## Computed isotopically pure lattice thermal conductivity at 300 K, density and mean nearest-neighbour distance across crystals of space group I-4m2

Here are calculated values for 17 crystals of space group I-4m2, covering isotopically pure lattice thermal conductivity at 300 K, density and mean nearest-neighbour distance, obtained with PET-MAD-S 1.6 using UPET.

| crystal | lattice thermal conductivity at 300 K, single isotopes (W/(m K)) | density (g/cm³) | mean nearest-neighbour distance (Å) |
|---|---|---|---|
| AlIn2N3 | 77.31 | 6.1 | 2.0363 |
| Ga2BAs3 | 37.37 | 5.3 | 2.2966 |
| AlGa2N3 | 131.58 | 5.2 | 1.9204 |
| MgZn4Te5 | 18.81 | 5.2 | 2.6639 |
| Cd3SeS2 | 7.70 | 5.0 | 2.5671 |
| MgZn2O3 | 39.72 | 4.8 | 1.9699 |
| Ga3SbP2 | 26.92 | 4.8 | 2.4286 |
| Zn3SeS2 | 19.44 | 4.6 | 2.3612 |
| Ga3AsP2 | 38.37 | 4.5 | 2.3825 |
| Al3Ga2As5 | 34.65 | 4.3 | 2.4563 |
| Al2BAs3 | 60.08 | 4.1 | 2.3089 |
| MgZn4S5 | 20.53 | 3.7 | 2.3487 |
| AlB2N3 | 215.29 | 3.5 | 1.6452 |
| Al2GaAsP2 | 46.56 | 3.4 | 2.3870 |
| Si2Ge | 87.66 | 3.4 | 2.3800 |
| Al3Ga2P5 | 40.08 | 3.1 | 2.3655 |
| Al2BP3 | 60.54 | 2.5 | 2.2096 |

There is a general tendency for the isotopically pure lattice thermal conductivity at 300 K to be lower where the mean nearest-neighbour distance is larger, with some exceptions. This does not hold for Si2Ge and MgZn2O3: the mean nearest-neighbour distance of Si2Ge is larger (2.3800 Å compared with 1.9699 Å), but its isotopically pure lattice thermal conductivity at 300 K is higher, 87.66 W/(m K) against 39.72 W/(m K). Al2GaAsP2 and MgZn4S5 also go against the trend: Al2GaAsP2 has the larger mean nearest-neighbour distance (2.3870 Å against 2.3487 Å), yet its isotopically pure lattice thermal conductivity at 300 K is higher, at 46.56 W/(m K) compared with 20.53 W/(m K) for MgZn4S5. Of all the entries, AlB2N3 shows the highest isotopically pure lattice thermal conductivity at 300 K (215.29 W/(m K)) and Cd3SeS2 the lowest (7.70 W/(m K)). The 3 crystals that contain nitrogen have a mean isotopically pure lattice thermal conductivity at 300 K of 141.39 W/(m K), against 38.46 W/(m K) for the rest.